**Overview of band gap and effective hole mass in crystals of three elements**

Values of band gap and effective hole mass were calculated for 14 crystals of three elements using PBEsol+D3(BJ) in GPAW 26.7.0 and are tabulated here. Before the present calculations, each structure was relaxed with r2SCAN.

| crystal | structure | band gap (eV) | hole mass (mₑ) |
|---|---|---|---|
| AlInAs2 | Cm | 0.6 | 0.13 |
| Ga5As3P2 | Imm2 | 1.0 | 0.14 |
| Al3SbAs2 | I-4m2 | 1.1 | 0.21 |
| B3AsP2 | Imm2 | 1.0 | 0.27 |
| Al4GaP5 | Imm2 | 1.5 | 0.31 |
| Al2SbAs | Pmn2_1 | 0.8 | 0.33 |
| Zn5HgS6 | Pm | 1.2 | 0.37 |
| LiInTe2 | P3m1 | 0.4 | 0.38 |
| Mg4BeSe5 | I-4 | 2.5 | 0.44 |
| AlGa5N6 | R3 | 2.3 | 0.47 |
| Si6GeC5 | P31m | 1.4 | 0.54 |
| ZnSn2O3 | C2/m | 1.3 | 0.80 |
| Cs3HF2 | Immm | 3.2 | 1.69 |
| SrSnO3 | P6_3mc | 2.4 | 1.98 |

At 1.98 mₑ, the effective hole mass of SrSnO3 is the largest in the set. The effective hole mass of AlInAs2, 0.13 mₑ, is the smallest. In general, a larger band gap goes with a larger effective hole mass in this table. Al3SbAs2 is an exception to this: its band gap is larger than that of LiInTe2 (1.1 eV against 0.4 eV), yet its effective hole mass is smaller (0.21 mₑ against 0.38 mₑ). The tendency also fails for Mg4BeSe5 relative to ZnSn2O3. The band gap of Mg4BeSe5 is larger (2.5 eV compared with 1.3 eV), whereas its effective hole mass is smaller, with 0.44 mₑ compared with 0.80 mₑ.